# Point defects in crystals that contain strontium: computed defect formation energy and maximum shift of a host atom

Below you will find defect formation energy and maximum shift of a host atom of 7 point defects in crystals that contain strontium. The numbers come from r2SCAN calculations run in the unnamed plane-wave code.

| crystal | crystal structure | defect | defect formation energy (eV) | max. shift of a host atom (Å) |
|---|---|---|---|---|
| SrCd2Sb2 | P-3m1 | Sr vacancy, cell of 44 atoms | 3.87 | 0.1 |
| SrAlGeH | P3m1 | Sr vacancy, cell of 35 atoms | 4.77 | 0.1 |
| Sr4SnO6 | R-3c | H interstitial, cell of 45 atoms | 2.08 | 0.3 |
| Sr2HfSnO6 | C2/m | Sr vacancy, cell of 29 atoms | 9.91 | 0.3 |
| SrZrTeO6 | P312 | Zr interstitial, cell of 28 atoms | -3.89 | 0.5 |
| Sr2As | I4/mmm | Sr vacancy (8-fold site), cell of 29 atoms | -1.95 | 0.5 |
| BaSrRu2O6 | Amm2 | O interstitial, cell of 31 atoms | 1.27 | 0.7 |

In most cases a larger maximum shift of a host atom goes along with a lower defect formation energy. The Sr vacancy in Sr2HfSnO6 and the Sr vacancy in SrCd2Sb2 are a case where it does not hold. The Sr vacancy in Sr2HfSnO6 has 0.3 Å for maximum shift of a host atom and the Sr vacancy in SrCd2Sb2 has 0.1 Å, yet the defect formation energy of the Sr vacancy in Sr2HfSnO6 is higher, at 9.91 eV against 3.87 eV. The defects are neutral, and their energies are for atoms exchanged with the pure elements.